**The electron affinity, band gap and ionisation energy of films that contain fluorine**

For 9 films that contain fluorine, we calculated the electron affinity, band gap and ionisation energy with HSE06@PBE, using GPAW. The results are collected in the table below. All structures were taken from an earlier relaxation with PBEsol.

| crystal | crystal structure | film | electron affinity (eV) | band gap (eV) | ionisation energy (eV) |
|---|---|---|---|---|---|
| PbF2(111) | fluorite | 17.0 Å | 2.08 | 5.533 | 7.610 |
| LiF(001) | rock salt | 16.0 Å | 0.72 | 8.721 | 9.446 |
| RbF(001) | rock salt | 14.0 Å | 0.65 | 6.812 | 7.460 |
| Na4H3F(110) | P4/mmm | 7.1 Å | 0.72 | 4.302 | 5.023 |
| SrCdSbF(100) | P4/nmm | 8.9 Å | 2.30 | 1.040 | 3.343 |
| SrPbF4(11-20) | R-3m | 8.3 Å | 1.07 | 6.149 | 7.222 |
| Cs2HF(11-20) | R-3m | 4.3 Å | 0.62 | 3.207 | 3.829 |
| KLuF4(11-20) | R-3m | 5.8 Å | 1.74 | 8.811 | 10.546 |
| SrF2(111) | fluorite | 10.0 Å | 1.07 | 8.446 | 9.521 |

Crystals with a higher ionisation energy mostly show a larger band gap too, although not every pair need follow this. Compare PbF2(111) and RbF(001). PbF2(111) has the higher ionisation energy, 7.610 eV against 7.460 eV, yet the band gap of PbF2(111), at 5.533 eV, is smaller than the 6.812 eV of RbF(001). The ionisation energy is highest for KLuF4(11-20) (10.546 eV) and lowest for SrCdSbF(100) (3.343 eV).